Calculated c/a ratio and density of elemental crystals

The table below lists the calculated c/a ratio and density of 10 elemental crystals, obtained with PBE in the unnamed plane-wave code.

| crystal | structure | c/a | density (g/cm³) |
|---|---|---|---|
| Sn | I4_1/amd | 0.540 | 6.9 |
| Te | P3_121 | 1.317 | 6.0 |
| Lu | hcp | 1.557 | 10.0 |
| Be | hcp | 1.572 | 1.9 |
| Hf | hcp | 1.582 | 13.2 |
| Ti | hcp | 1.582 | 4.6 |
| Tb | hcp | 1.605 | 8.1 |
| Tm | hcp | 1.627 | 8.1 |
| Mg | hcp | 1.639 | 1.8 |
| Cd | hcp | 1.930 | 8.1 |

Reading down the column, Cd has the largest c/a ratio, 1.930, and Sn the smallest, 0.540. No clear connection between density and c/a ratio can be read from these values.